For 6 crystals of space group R-3, the effective electron mass, lattice parameter a and minimum direct gap were calculated with AM05 using SIESTA, and the results are collected below.

```
crystal    electron mass (mₑ)  a (Å)  minimum direct gap (eV)
AlCoO3                    1.7   4.80                      1.0
Li2TaSbO6                 0.6   5.20                      3.1
In2CdSiO6                 0.2   5.47                      1.3
TaAg2SbO6                 0.5   5.53                      1.4
Lu2CdSiO6                 0.4   5.55                      3.6
Y2CdSiO6                  0.5   5.60                      3.9
```

Of all entries, Y2CdSiO6 has the largest minimum direct gap, at 3.9 eV, and AlCoO3 the smallest minimum direct gap, at 1.0 eV. The minimum direct gap is usually larger where the lattice parameter a is larger. The trend does not hold for In2CdSiO6 and Li2TaSbO6, among others: In2CdSiO6 has the larger lattice parameter a of the two (5.47 Å against 5.20 Å) but a smaller minimum direct gap (1.3 eV against 3.1 eV). The lattice parameter a of TaAg2SbO6 (5.53 Å) is close to that of Lu2CdSiO6 (5.55 Å), yet their minimum direct gap values differ clearly (1.4 eV and 3.6 eV).